Calculated values of the band gaps are given below for 18 crystals of four elements. They were obtained with mBJ, using VASP. All calculations were performed on structures that had been relaxed with r2SCAN beforehand. The mean atomic mass given in the table is not a result of the calculations but follows directly from the formula.

```
crystal      structure  mean atomic mass (u)  band gap (eV)
SrGeH2O4         I-42d                 28.28            6.6
HfIn2SiO7           Cm                 49.84            4.9
LaTa2AlO8           C2                 54.65            4.8
Lu3Y3Ta2O14         C2                 62.61            4.5
LuAl4In3O12         R3                 40.97            4.5
Li2TaNbO6           R3                 38.37            4.4
La2LuAlO6           R3                 57.58            4.4
Hf2SiSnO8         Imm2                 52.65            4.3
Si4GeSnN8           Pm                 29.70            4.0
HfTiSi2O8           P2                 34.21            3.5
MgZnCd2S4         P3m1                 55.34            3.0
TiTeH2O6           R-3                 27.35            2.9
MgZnCd2Se4        Imm2                 78.80            2.4
Sc4AlInN6         C2/m                 33.81            1.9
AlGa4In3N8          Pm                 47.65            1.9
YSc2InN4          Cmmm                 43.71            1.6
K2CuSbCl6        Fm-3m                 47.62            1.0
MgZnSn2As4        Ama2                 78.35            0.0
```

Among the crystals listed, SrGeH2O4 has the largest band gap, at 6.6 eV, whereas the smallest band gap, 0.0 eV, belongs to MgZnSn2As4. For these crystals, knowledge of the band gap gives no clear indication of the mean atomic mass. The 10 crystals that contain oxygen have a mean band gap of 4.5 eV, while the mean for the remaining crystals is 2.0 eV.